## Calculated work function and energy above the bulk of single layers

This table holds calculated work function and energy above the bulk for 12 single layers. The calculations used PBE+D3(BJ) as implemented in GPAW.

\begin{tabular}{lrr}
\hline
crystal & work function (eV) & energy above the bulk (J/m²) \\
\hline
Ta2PdS6 & 5.48 & 0.5 \\
TaSn3Se8 & 5.26 & 0.4 \\
TaGaTe4 & 4.79 & 0.5 \\
WTe2 & 4.35 & 0.6 \\
NbSnS4 & 5.66 & 0.4 \\
GeSe2 & 5.54 & 0.4 \\
Ta2SnSe6 & 5.13 & 0.5 \\
VSnS4 & 5.97 & 0.4 \\
TaSnS4 & 5.53 & 0.4 \\
ZrTaS4 & 5.25 & 0.5 \\
MoSnSe3S & 5.31 & 0.5 \\
Hf2TiSe6 & 5.24 & 0.5 \\
\hline
\end{tabular}

WTe2 sits at the bottom in work function with 4.35 eV. VSnS4 sits at the top with 5.97 eV. In most cases, the energy above the bulk is lower where the work function is larger. Compare Ta2PdS6 and TaSn3Se8: work function 5.48 eV against 5.26 eV, energy above the bulk 0.5 J/m² against 0.4 J/m². Despite the larger work function, Ta2PdS6 has the higher energy above the bulk. TaSn3Se8 (5.26 eV) and Hf2TiSe6 (5.24 eV) match in work function. Their energy above the bulk differs: 0.4 J/m² for TaSn3Se8, 0.5 J/m² for Hf2TiSe6.